# Point defects in crystals that contain aluminium and their gap between filled and empty levels and defect formation energy

This table covers 10 point defects in crystals that contain aluminium. For each, it gives the gap between filled and empty levels and defect formation energy. We calculated them with PBEsol in VASP.

| crystal | crystal structure | defect | gap between filled and empty levels (eV) | defect formation energy (eV) |
|---|---|---|---|---|
| Al2AsP | P-4m2 | H interstitial, cell of 33 atoms | 0.0 | 1.797 |
| Al4Sb2AsP | Cm | Sb-on-P antisite, cell of 32 atoms | 0.6 | 0.660 |
| AlGa2InSb4 | Pmm2 | Al vacancy, cell of 31 atoms | 0.0 | 2.032 |
| Al2Ga3InP6 | Pmm2 | Ga-on-P antisite (site 1 of 6), cell of 24 atoms | 0.0 | 2.542 |
| Al3In2As3P2 | R3m | In-on-As antisite (site 1 of 3), cell of 30 atoms | 0.0 | 2.399 |
| Al3SbAs2 | Imm2 | As-on-Al antisite (next to 2 As and 2 Sb), cell of 30 atoms | 0.3 | 1.738 |
| AlGa2P3 | P3m1 | Al-on-Ga antisite (site 3 of 4), cell of 48 atoms | 1.4 | −0.330 |
| BaLaAlO4 | I4mm | Ba vacancy, cell of 34 atoms | 0.0 | 8.080 |
| Al2SbAs | P3m1 | As-on-Sb antisite (site 3 of 3), cell of 48 atoms | 0.4 | −0.695 |
| Al5SbAs3P | R3m | Sb-on-As antisite (site 2 of 3), cell of 70 atoms | 0.4 | 0.831 |

In this table, the defect formation energy of the Ba vacancy in BaLaAlO4 is the highest, at 8.080 eV. That of the As-on-Sb antisite in Al2SbAs is the lowest, at −0.695 eV. There is an inverse trend between the defect formation energy and the gap between filled and empty levels. Crystals with a higher defect formation energy mostly show a smaller gap between filled and empty levels. The Sb-on-P antisite in Al4Sb2AsP and the As-on-Sb antisite in Al2SbAs break the pattern. The defect formation energy is 0.660 eV for the Sb-on-P antisite in Al4Sb2AsP and −0.695 eV for the As-on-Sb antisite in Al2SbAs. The gap between filled and empty levels is 0.6 eV for the Sb-on-P antisite in Al4Sb2AsP and 0.4 eV for the As-on-Sb antisite in Al2SbAs, so that of the Sb-on-P antisite in Al4Sb2AsP is larger.